Table of electron affinity, ionisation energy and band gap for films with (110) faces

This table covers 13 films with (110) faces. For each, it gives the electron affinity, ionisation energy and band gap. We calculated them with HISS in the unnamed code. All structures were first relaxed with HSE06. The calculations here used those structures.

| crystal | crystal structure | film | electron affinity (eV) | ionisation energy (eV) | band gap (eV) |
|---|---|---|---|---|---|
| Pb7Se2S5(110) | C2/m | 8.2 Å | 3.4 | 5.30 | 1.883 |
| La2SeNF(110) | C2/m | 11.4 Å | 2.1 | 5.38 | 3.321 |
| MoO2(110) | fluorite | 8.7 Å | 2.7 | 5.57 | 2.897 |
| Cu2SiS3(110) | Cmc2_1 | 5.4 Å | 4.0 | 6.55 | 2.527 |
| Sr2SnO4(110) | Cmce | 10.4 Å | 2.1 | 6.65 | 4.576 |
| Cd2SeS(110) | I-42d | 8.4 Å | 3.9 | 6.76 | 2.807 |
| CuBSe2(110) | I-42d | 3.7 Å | 3.4 | 6.76 | 3.409 |
| NiMoO4(110) | Cmcm | 14.1 Å | 3.0 | 6.89 | 3.901 |
| ZnCN2(110) | I-42d | 9.3 Å | 2.2 | 7.42 | 5.244 |
| ZrO2(110) | P2_1/c | 10.9 Å | 1.4 | 7.44 | 6.037 |
| Mg2V2O7(110) | C2/m | 10.1 Å | 4.0 | 9.36 | 5.373 |
| ZnMoO4(110) | P2/c | 3.6 Å | 3.7 | 9.41 | 5.699 |
| SrGeF6(110) | Fm-3m | 11.9 Å | 2.5 | 10.69 | 8.187 |

SrGeF6(110) has the largest band gap in the table, 8.187 eV. Pb7Se2S5(110) has the smallest, 1.883 eV. In most cases, a larger band gap comes with a higher ionisation energy. La2SeNF(110) and Cu2SiS3(110) go against this trend. La2SeNF(110) has the larger band gap of the two, 3.321 eV against 2.527 eV. Yet its ionisation energy is lower: 5.38 eV against 6.55 eV. Crystals that contain sulfur number 3. On average their band gap is 2.406 eV, against 4.864 eV for the others.